This section looks at 17 crystals of space group R3m. For each of them, the transverse speed of sound, shear modulus, bulk modulus and mean nearest-neighbour distance were calculated with LDA, using CP2K 2026.2.

\begin{tabular}{lrrrr}
\hline
crystal & transverse speed of sound (km/s) & shear modulus (GPa) & bulk modulus (GPa) & mean nearest-neighbour distance (Å) \\
\hline
GeSe & 2.485 & 36 & 55.68 & 2.6346 \\
Cs2CdSeSO6 & 2.071 & 22 & 50.57 & 1.9578 \\
SiGe9 & 3.301 & 57 & 75.67 & 2.4043 \\
BiSb7 & 1.931 & 27 & 43.55 & 2.9093 \\
AlInCdO4 & 2.402 & 36 & 170.92 & 1.9807 \\
Zn2TeSe & 2.223 & 28 & 61.67 & 2.4691 \\
Zn2TeS & 2.382 & 30 & 65.84 & 2.3798 \\
Ge5Sn2C & 2.895 & 50 & 75.73 & 2.3111 \\
Hg2TeSe & 1.315 & 14 & 50.65 & 2.6747 \\
Cd2TeS & 1.692 & 16 & 52.11 & 2.5836 \\
Cd2TeSe & 1.617 & 15 & 49.62 & 2.6605 \\
Ga2AsP & 3.234 & 51 & 81.23 & 2.3639 \\
ZnHgSeS & 1.771 & 21 & 65.89 & 2.3831 \\
CdTe & 1.588 & 15 & 45.05 & 2.7924 \\
GeSnTeSe & 2.198 & 31 & 45.76 & 2.8233 \\
AlGaIn2Sb4 & 2.179 & 26 & 50.25 & 2.6750 \\
GeAs2Te3S & 2.136 & 28 & 47.94 & 2.7404 \\
\hline
\end{tabular}

- Crystals with a higher bulk modulus mostly have a smaller mean nearest-neighbour distance, although this is a tendency and not a strict rule.
- An exception is SiGe9: its bulk modulus is higher than that of Cs2CdSeSO6 (75.67 GPa against 50.57 GPa), yet its mean nearest-neighbour distance is larger (2.4043 Å against 1.9578 Å).
- The series Zn2TeSe 61.67 GPa, Cd2TeSe 49.62 GPa, Hg2TeSe 50.65 GPa changes only one element, which moves down a group of the periodic table. The bulk modulus does not change in a single direction along it.

It should be kept in mind that these calculations cannot tell whether every one of these crystals can be made. Some of them exist only on paper.